Crystals of space group P6_3/mmc: mean nearest-neighbour distance and maximum zone-centre phonon frequency without LO shift

The table gives calculated mean nearest-neighbour distance and maximum zone-centre phonon frequency without LO shift for 13 crystals of space group P6_3/mmc. The calculations were done in SevenNet 0.13.0 at the SevenNet-0 level.

| crystal | mean nearest-neighbour distance (Å) | max. phonon at Γ, no LO shift (cm⁻¹) |
|---|---|---|
| TiHI | 2.0970 | 2575.56 |
| MnHI | 2.1711 | 2060.02 |
| Ba3CaNb2O9 | 2.1860 | 804.81 |
| LiTaO2 | 2.1433 | 713.02 |
| AlAuO2 | 1.9904 | 668.67 |
| GaInO3 | 2.0170 | 603.26 |
| Zr2GaC | 2.4829 | 493.60 |
| AlAuS2 | 2.3723 | 377.43 |
| AlAuSe2 | 2.4774 | 342.72 |
| InCuSe2 | 2.4042 | 324.39 |
| KLiSe2 | 2.7438 | 270.16 |
| MnNi2Sb | 2.5284 | 189.44 |
| PbSe | 3.0387 | 98.07 |

The mean nearest-neighbour distance ranges from 1.9904 Å for AlAuO2 up to 3.0387 Å for PbSe. Crystals with a larger mean nearest-neighbour distance mostly have a lower maximum zone-centre phonon frequency without LO shift. This does not hold for MnHI and AlAuO2, though: the mean nearest-neighbour distance of MnHI is larger (2.1711 Å compared with 1.9904 Å), yet its maximum zone-centre phonon frequency without LO shift is higher than that of AlAuO2 (2060.02 cm⁻¹ compared with 668.67 cm⁻¹).